**Table of maximum zone-centre phonon frequency without LO shift and formation energy for crystals of space group P-6m2**

Values of maximum zone-centre phonon frequency without LO shift and formation energy for 15 crystals of space group P-6m2 are given below. They were computed with UPET using PET-OMat-S. The column for mean atomic mass is computed from the formula alone. Some of these crystals exist only on paper. Calculations of this kind cannot show which of them can be made.

```json
[
  {"crystal": "Y2ZnSnS6", "max. phonon at Γ, no LO shift (cm⁻¹)": 343.24, "formation energy (eV/atom)": -1.116, "mean atomic mass (u)": 55.43},
  {"crystal": "Ta6GaSn", "max. phonon at Γ, no LO shift (cm⁻¹)": 201.77, "formation energy (eV/atom)": 0.026, "mean atomic mass (u)": 159.27},
  {"crystal": "Al2NiAgSn2", "max. phonon at Γ, no LO shift (cm⁻¹)": 295.79, "formation energy (eV/atom)": 0.079, "mean atomic mass (u)": 76.32},
  {"crystal": "LaInGe", "max. phonon at Γ, no LO shift (cm⁻¹)": 200.92, "formation energy (eV/atom)": -0.560, "mean atomic mass (u)": 108.79},
  {"crystal": "VAlHN2", "max. phonon at Γ, no LO shift (cm⁻¹)": 1552.07, "formation energy (eV/atom)": -0.432, "mean atomic mass (u)": 21.39},
  {"crystal": "Ni2BiAs", "max. phonon at Γ, no LO shift (cm⁻¹)": 257.36, "formation energy (eV/atom)": -0.077, "mean atomic mass (u)": 100.32},
  {"crystal": "InAgAu3Bi", "max. phonon at Γ, no LO shift (cm⁻¹)": 137.23, "formation energy (eV/atom)": 0.035, "mean atomic mass (u)": 170.43},
  {"crystal": "CsLaTi2Se6", "max. phonon at Γ, no LO shift (cm⁻¹)": 343.68, "formation energy (eV/atom)": -1.230, "mean atomic mass (u)": 84.14},
  {"crystal": "ZrTiInC", "max. phonon at Γ, no LO shift (cm⁻¹)": 577.69, "formation energy (eV/atom)": -0.690, "mean atomic mass (u)": 66.48},
  {"crystal": "TiWN2", "max. phonon at Γ, no LO shift (cm⁻¹)": 619.77, "formation energy (eV/atom)": -1.070, "mean atomic mass (u)": 64.93},
  {"crystal": "Ta2NbN3", "max. phonon at Γ, no LO shift (cm⁻¹)": 552.20, "formation energy (eV/atom)": -0.953, "mean atomic mass (u)": 82.80},
  {"crystal": "Ta2WN3", "max. phonon at Γ, no LO shift (cm⁻¹)": 587.50, "formation energy (eV/atom)": -0.862, "mean atomic mass (u)": 97.96},
  {"crystal": "Ti3TaNb2C6", "max. phonon at Γ, no LO shift (cm⁻¹)": 827.49, "formation energy (eV/atom)": -0.002, "mean atomic mass (u)": 48.54},
  {"crystal": "Y5GaN6", "max. phonon at Γ, no LO shift (cm⁻¹)": 691.37, "formation energy (eV/atom)": -1.379, "mean atomic mass (u)": 49.86},
  {"crystal": "KSnAsCl2", "max. phonon at Γ, no LO shift (cm⁻¹)": 211.39, "formation energy (eV/atom)": -0.952, "mean atomic mass (u)": 60.73}
]
```

Maximum zone-centre phonon frequency without LO shift ranges from 137.23 cm⁻¹ for InAgAu3Bi to 1552.07 cm⁻¹ for VAlHN2. A higher mean atomic mass mostly goes with a lower maximum zone-centre phonon frequency without LO shift. Ta2WN3 and KSnAsCl2 do not follow this tendency. The mean atomic mass of Ta2WN3 is higher (97.96 u vs. 60.73 u), yet its maximum zone-centre phonon frequency without LO shift is higher than that of KSnAsCl2 (587.50 cm⁻¹ vs. 211.39 cm⁻¹). Crystals that contain nitrogen (5 entries) have a mean maximum zone-centre phonon frequency without LO shift of 800.58 cm⁻¹, the others one of 339.66 cm⁻¹.